For 15 sheets that contain sulfur, the ionisation energy and electron affinity were calculated with rev-vdW-DF2, using VASP, and the results are collected in the following table. Before the values were computed, the structures were relaxed with PBE+D3(BJ).

| crystal | form | ionisation energy (eV) | electron affinity (eV) |
|---|---|---|---|
| SnS2 | 5 layers | 6.759 | 5.46 |
| MoSeS | single layer | 5.766 | 4.10 |
| MoS2 | turned 180°, S over S | 5.888 | 4.37 |
| WTeS | 2 layers | 4.858 | 3.92 |
| Mo2SeS3 | 2 layers | 5.850 | 4.65 |
| Bi2S3 | 2 layers | 6.224 | 5.52 |
| ZrSnS4 | 3 layers | 6.709 | 6.59 |
| WS2 | 2 layers | 5.492 | 4.15 |
| WMoSe2S2 | single layer | 5.675 | 3.94 |
| SnSeS | single layer | 6.298 | 5.41 |
| GaS | 2 layers | 6.164 | 4.11 |
| Hf3TiS8 | single layer | 6.346 | 5.77 |
| Sb2S3 | 2 layers | 5.839 | 5.30 |
| ZrS2 | 3 layers | 6.519 | 5.59 |
| W2SeS3 | single layer | 5.723 | 3.91 |

- The electron affinity ranges from 3.91 eV for W2SeS3 to 6.59 eV for ZrSnS4.
- The electron affinity and the ionisation energy are seen to rise together in most cases, so that crystals with a larger electron affinity tend to show a higher ionisation energy.
- The trend does not hold for Hf3TiS8 and SnS2: although Hf3TiS8 has the larger electron affinity of the two (5.77 eV against 5.46 eV), its ionisation energy of 6.346 eV is lower than the 6.759 eV of SnS2.
- If the crystals that contain tin are taken separately, 3 in number, their mean electron affinity is found to be 5.82 eV, compared with 4.61 eV for the remainder.